Table of density, effective hole mass, volume per atom and effective electron mass for crystals that contain tellurium

Table lists 8 crystals that contain tellurium with density, effective hole mass, volume per atom and effective electron mass, calculated with LDA in SIESTA 5.4.2.

```
crystal         structure  density (g/cm³)  hole mass (mₑ)  volume per atom (Å³)  electron mass (mₑ)
Zn5Te4Se               Cm              5.7           0.195                  26.6                0.08
GeTe                  R3m              6.3           0.127                  26.5                0.10
Cd6TeSe5               R3              5.8           0.153                  28.3                0.05
W4TeSe5S2            P3m1              9.4           1.141                  19.5                0.41
Zn5Te4Se              R3m              5.9           0.200                  25.9                0.10
Mg2ZnCd3Te2Se4         Cm              5.2           0.291                  27.4                0.11
Sn4TeSeS2              Pm              5.9           0.247                  26.1                0.18
LiYTe2               R-3m              5.4           0.410                  26.8                0.34
```

W4TeSe5S2 has the highest density in the table, 9.4 g/cm³. Mg2ZnCd3Te2Se4 has the lowest, 5.2 g/cm³. Where the density is higher, the volume per atom is mostly smaller.

Counterexample: density of Cd6TeSe5 is higher than that of LiYTe2 (5.8 g/cm³, 5.4 g/cm³), yet the volume per atom of Cd6TeSe5 is larger (28.3 Å³, 26.8 Å³). For Cd6TeSe5 the volume per atom is larger than for LiYTe2, yet Cd6TeSe5 has the higher density. Its atoms weigh 99.7 u on average, those of LiYTe2 87.8 u.